## Calculated band gaps for crystals of space group P31m

Below are band gaps of 8 crystals of space group P31m. We calculated them with GPAW at the WC level. The geometries come from an earlier relaxation with PBEsol. Mean atomic masses were not calculated. They were taken from the formulas.

| crystal | mean atomic mass (u) | band gap (eV) |
|---|---|---|
| Al3Ga3As2PN3 | 42.75 | 0.00 |
| ZnCd5O6 | 60.29 | 0.00 |
| Hg6TeS5 | 124.29 | 0.00 |
| Al3GaB2As6 | 51.82 | 0.54 |
| Al3Ga2BAs6 | 56.73 | 0.61 |
| Zn6TeS5 | 56.68 | 1.68 |
| AlGa5N6 | 38.30 | 2.29 |
| Mg5ZnO6 | 23.57 | 2.84 |

The 3 crystals that contain arsenic have a mean band gap of 0.38 eV. The others average 1.36 eV. On the whole, the mean atomic mass is lower in crystals whose band gap is larger. An example against the trend: Al3Ga2BAs6 has a band gap of 0.61 eV, Al3Ga3As2PN3 one of 0.00 eV. The mean atomic mass of Al3Ga2BAs6 is 56.73 u, which is higher than 42.75 u for Al3Ga3As2PN3. With WC, calculated band gaps usually come out below the measured values.